Point defects in crystals that contain sulfur: outward shift of the neighbours, density of states near the Fermi level and maximum shift of a host atom

For 8 point defects in crystals that contain sulfur, we calculate the outward shift of the neighbours, density of states near the Fermi level and maximum shift of a host atom with r2SCAN, running the calculations in the unnamed plane-wave code, and collect the results in the table below.

```
crystal   crystal structure                                                     defect  mean outward shift of neighbours (Å)  DOS within 0.4 eV of the Fermi level (states/eV per atom)  max. shift of a host atom (Å)
Ni3S4                 Fd-3m                                S vacancy, cell of 27 atoms                                  0.17                                                       0.51                          0.437
NbW2S6                    –  S vacancy (next to 1 Nb and 2 W), sheet, cell of 26 atoms                                  0.14                                                       0.24                          0.422
ThSiS                I4/mmm                               Si vacancy, cell of 29 atoms                                  0.06                                                       0.24                          0.162
Hf3As2S3              P-62m                         As-on-S antisite, cell of 24 atoms                                  0.06                                                       0.19                          0.121
ZnCuS2                P-4m2                        Zn-on-Cu antisite, cell of 32 atoms                                  0.05                                                       0.52                          0.054
MgNi4S8                R-3m                 Ni vacancy (site 2 of 2), cell of 25 atoms                                  0.02                                                       0.48                          0.118
Cu6SeS5                P3m1                 Cu vacancy (site 6 of 6), cell of 35 atoms                                 −0.02                                                       0.38                          0.072
Lu3ScS4               Pm-3m                 S vacancy (next to 6 Lu), cell of 31 atoms                                 −0.08                                                       0.48                          0.076
```

Where the maximum shift of a host atom is larger, the outward shift of the neighbours tends to be larger too. With a maximum shift of a host atom of 0.076 Å, the S vacancy in Lu3ScS4 outranks the Zn-on-Cu antisite in ZnCuS2 at 0.054 Å. Its outward shift of the neighbours, however, comes out smaller: −0.08 Å for the S vacancy in Lu3ScS4 against 0.05 Å for the Zn-on-Cu antisite in ZnCuS2. No crystal here has a maximum shift of a host atom above that of the S vacancy in Ni3S4, 0.437 Å, and none falls below that of the Zn-on-Cu antisite in ZnCuS2, 0.054 Å.